### Calculated birefringence, static permittivity, minimum direct gap and electronic permittivity for crystals of two elements

We run r2SCAN calculations in the unnamed plane-wave code on 12 crystals of two elements and collect their birefringence, static permittivity, minimum direct gap and electronic permittivity in the table below.

| crystal | structure | birefringence, extraordinary less ordinary index | static relative permittivity | minimum direct gap (eV) | electronic relative permittivity |
|---|---|---|---|---|---|
| TiO2 | P6_222 | 0.0319 | 8 | 4.0 | 3.391 |
| MgSe | wurtzite | 0.0238 | 7 | 3.4 | 4.235 |
| MgS | P6_3mc | 0.0049 | 6 | 4.1 | 3.760 |
| SrSe | rock salt | 0.0000 | 10 | 3.2 | 4.690 |
| Ge3N4 | Fd-3m | 0.0000 | 15 | 2.7 | 6.312 |
| ZnO2 | Pa-3 | 0.0000 | 10 | 3.0 | 3.792 |
| BaTe | rock salt | 0.0000 | 11 | 2.4 | 5.306 |
| CdF2 | fluorite | 0.0000 | 8 | 4.3 | 2.647 |
| GeN2 | Pa-3 | 0.0000 | 15 | 3.4 | 6.699 |
| SrCl2 | fluorite | 0.0000 | 7 | 6.0 | 2.766 |
| La2O3 | P-3m1 | -0.0280 | 26 | 4.3 | 4.450 |
| TiO2 | I4_1/amd | -0.0897 | 47 | 2.9 | 6.013 |

If we compare any two crystals, the one with the larger minimum direct gap most often has the lower electronic permittivity. Compare GeN2 with BaTe. With 3.4 eV against 2.4 eV, GeN2 has the larger minimum direct gap, yet its electronic permittivity of 6.699 comes out higher than the 5.306 we find for BaTe.

The same thing happens with La2O3 and TiO2 (P6_222). Going from TiO2 (P6_222) to La2O3, the minimum direct gap rises from 4.0 eV to 4.3 eV, and still the electronic permittivity of La2O3, at 4.450, is higher than the 3.391 of TiO2 (P6_222). SrCl2 has the largest minimum direct gap in the table, 6.0 eV, and BaTe has the smallest, 2.4 eV.